Calculations with SevenNet-0 in SevenNet 0.13.0 give the change in volume per atom and distance to the site's neighbours of 11 point defects in crystals that contain oxygen, collected in the table below.

| crystal | crystal structure | defect | change in volume (%) | mean distance to neighbours (Å) |
|---|---|---|---|---|
| GeSnO4 | P-42_1m | Al-doped, cell of 24 atoms | −2.9 | 1.95 |
| SrHfTiPbO6 | I-4 | Ni-doped, cell of 40 atoms | −0.2 | 2.05 |
| CaCo4O8 | R-3m | F-doped, cell of 26 atoms | 0.3 | 2.02 |
| AlIn3Cu4O8 | P2/m | 25% Zn | 0.7 | 1.90 |
| SiO2 | C2 | F-doped, cell of 24 atoms | 0.7 | 2.10 |
| TiO2 | Pbcn | 25% Ga | 0.8 | 2.01 |
| V2ZnO6 | C2 | Hf-doped, cell of 36 atoms | 0.8 | 1.94 |
| Mg3ZnO4 | R-3m | H-doped, cell of 32 atoms | 0.9 | 2.16 |
| MnZn5O6 | P3m1 | 20% Ga | 2.2 | 2.00 |
| SrTiO3 | R3m | In-doped, cell of 35 atoms | 3.0 | 2.12 |
| CaHClO | P6_3mc | 12.5% P | 7.8 | 1.43 |

As for change in volume per atom and distance to the site's neighbours, the table gives no sign that one tracks the other. Looking at change in volume per atom alone, CaHClO with 12.5% P leads with 7.8 %, and Al-doped GeSnO4 trails with −2.9 %.